### Calculated elastic constant C44 and longitudinal speed of sound of crystals of space group F-43m

The table below gives elastic constant C44 and longitudinal speed of sound for 14 crystals of space group F-43m. All values were obtained from PET-OMat-S calculations carried out in UPET.

\begin{tabular}{lrr}
\hline
crystal & C44 (GPa) & longitudinal speed of sound (km/s) \\
\hline
LiScCo4Se8 & 10.5 & 3.77 \\
Al4GaHgSe8 & 32.3 & 4.09 \\
WSBr & 34.9 & 3.35 \\
VAl4HgSe8 & 38.4 & 4.37 \\
YHfFe4 & 57.1 & 4.18 \\
GaCo4AuS8 & 57.9 & 5.69 \\
TiTaAlMo & 66.5 & 4.97 \\
CoW2Si & 75.9 & 4.84 \\
TaW2Mo & 96.6 & 4.96 \\
TiNi4W & 106.7 & 5.66 \\
AlCo4W & 113.0 & 5.79 \\
TaCo4W & 131.1 & 5.37 \\
TiCo4W & 136.7 & 5.90 \\
SiGe5N8 & 220.6 & 8.64 \\
\hline
\end{tabular}

In general, the elastic constant C44 is higher where the longitudinal speed of sound is higher, with some exceptions. Compared with TaW2Mo, GaCo4AuS8 has a higher longitudinal speed of sound (5.69 km/s versus 4.96 km/s) but an elastic constant C44 that is lower (57.9 GPa versus 96.6 GPa), contrary to the general tendency.